For 8 crystals of space group P4/mmm that contain rhodium, the table gives the density and volume per atom. These are calculated values, obtained with PBE in VASP. Unlike the other columns, the mean atomic mass needs no calculation of this kind, since the formula alone fixes it.

<table>
<tr><th>crystal</th><th>density (g/cm³)</th><th>mean atomic mass (u)</th><th>volume per atom (Å³)</th></tr>
<tr><td>LiRhH2C</td><td>4.3</td><td>24.78</td><td>9.59</td></tr>
<tr><td>MgRh2H2</td><td>5.5</td><td>46.43</td><td>13.98</td></tr>
<tr><td>La2In8Rh</td><td>7.6</td><td>118.12</td><td>25.79</td></tr>
<tr><td>TiRh</td><td>8.4</td><td>75.39</td><td>14.98</td></tr>
<tr><td>Rh</td><td>10.4</td><td>102.91</td><td>16.48</td></tr>
<tr><td>RhRu2</td><td>11.4</td><td>101.68</td><td>14.78</td></tr>
<tr><td>Ta3RhN4</td><td>13.0</td><td>87.72</td><td>11.24</td></tr>
<tr><td>Rh5Ir</td><td>13.9</td><td>117.80</td><td>14.12</td></tr>
</table>

Of all the crystals in the table, La2In8Rh has the largest volume per atom, 25.79 Å³, and LiRhH2C the smallest, 9.59 Å³. Crystals with a higher mean atomic mass mostly have a larger volume per atom as well. Rh5Ir and TiRh go against the tendency. Although the mean atomic mass of Rh5Ir is higher (117.80 u versus 75.39 u), its volume per atom is smaller than that of TiRh (14.12 Å³ versus 14.98 Å³). With PBE, calculated volumes tend to be a little larger than measured ones, which makes the densities a little too low.